Sheets that contain antimony: energy above the bulk, band gap and mean nearest-neighbour distance

This entry collects the energy above the bulk, band gap and mean nearest-neighbour distance of 9 sheets that contain antimony. The values are results of PBE+D3(BJ) calculations performed with VASP.

| crystal | form | energy above the bulk (J/m²) | band gap (eV) | mean nearest-neighbour distance (Å) |
|---|---|---|---|---|
| Cu2Sb2Se5 | single layer | 0.467 | 0.000 | 2.660 |
| HgSbS3 | single layer | 0.341 | 1.292 | 2.387 |
| GaSbTe3 | 2 layers | 0.517 | 0.000 | 2.894 |
| Bi2Sb2As3Br3 | single layer | 0.211 | 0.212 | 2.689 |
| Al2SbAs | 2 layers | 0.454 | 0.000 | 2.608 |
| Ga2BiSbTe6 | single layer | 0.357 | 0.284 | 2.700 |
| AuSbS2 | single layer | 0.598 | 0.000 | 2.496 |
| In2SbI | 2 layers | 0.250 | 0.475 | 2.939 |
| InSb3Te4Se2 | single layer | 0.482 | 0.315 | 2.912 |

The values of mean nearest-neighbour distance lie between 2.387 Å, found for HgSbS3, and 2.939 Å, found for In2SbI. Comparison of the band gap with the mean nearest-neighbour distance reveals no consistent tendency in either direction.